For 8 crystals that contain indium I give here the shear modulus, Poisson's ratio, formation energy and maximum zone-centre phonon frequency without LO shift. The values come from my own calculations with PET-OMat-S+D3(BJ), run in UPET.

```
crystal	structure	shear modulus (GPa)	Poisson's ratio	formation energy (eV/atom)	max. phonon at Γ, no LO shift (cm⁻¹)
InB5N6	P-62m	83	0.27	-0.77	1531.8
TaInC2	P6_3mc	44	0.37	0.51	830.7
Y2InN3	Immm	94	0.25	-1.25	514.8
AlGaIn2P4	P-4m2	37	0.29	-0.33	428.3
AlGa4In2As7	Imm2	33	0.28	-0.26	368.4
GaIn5Se5S	Cm	16	0.26	-0.51	284.0
Ga2In3Sb2As3	R3m	24	0.29	-0.11	247.2
In6Te3Se2S	Cm	12	0.30	-0.38	240.1
```

I see a general tendency for the Poisson's ratio to be higher in crystals whose formation energy is higher. Compare AlGa4In2As7 and In6Te3Se2S. Although the formation energy of AlGa4In2As7 (-0.26 eV/atom) is higher than that of In6Te3Se2S (-0.38 eV/atom), the Poisson's ratio of AlGa4In2As7 (0.28) is lower than that of In6Te3Se2S (0.30). The highest formation energy in the table belongs to TaInC2 (0.51 eV/atom), the lowest to Y2InN3 (-1.25 eV/atom).